**Density and volume per atom across crystals of three elements**

We calculate the density and volume per atom of 10 crystals of three elements with PBEsol, running Quantum ESPRESSO 7.5, and collect the results in this table. Unlike the other columns, the mean atomic mass follows from the formula rather than from the calculations.

```
crystal   structure  density (g/cm³)  volume per atom (Å³)  mean atomic mass (u)
K2BrCl         C2/m             2.48                  32.4                 48.39
NaLiGe2        Imm2             2.83                  25.7                 43.80
K2WCl6        Fm-3m             3.48                  25.2                 52.75
Al7InAs8      P-3m1             5.00                  18.7                 56.44
Li5BiO        F-43m             3.61                  17.1                 37.10
Zr2Al4C5       R-3m             4.45                  11.9                 31.86
TaSi2C3        P3m1             6.55                  11.5                 45.53
Nb8C3N5        Amm2             8.12                  10.9                 53.08
Nb2VB6         R-3m             6.41                   8.7                 33.51
MgP2O6     P4_2/mnm             4.18                   8.0                 20.25
```

In most cases, a crystal whose volume per atom is larger has a lower density. TaSi2C3 breaks the pattern relative to MgP2O6. Its volume per atom is larger (11.5 Å³ against 8.0 Å³), while its density is higher (6.55 g/cm³ against 4.18 g/cm³). The larger volume per atom of TaSi2C3 would lower its density, but its atoms average 45.53 u, while those of MgP2O6 average 20.25 u. That difference in mass makes TaSi2C3 the denser crystal.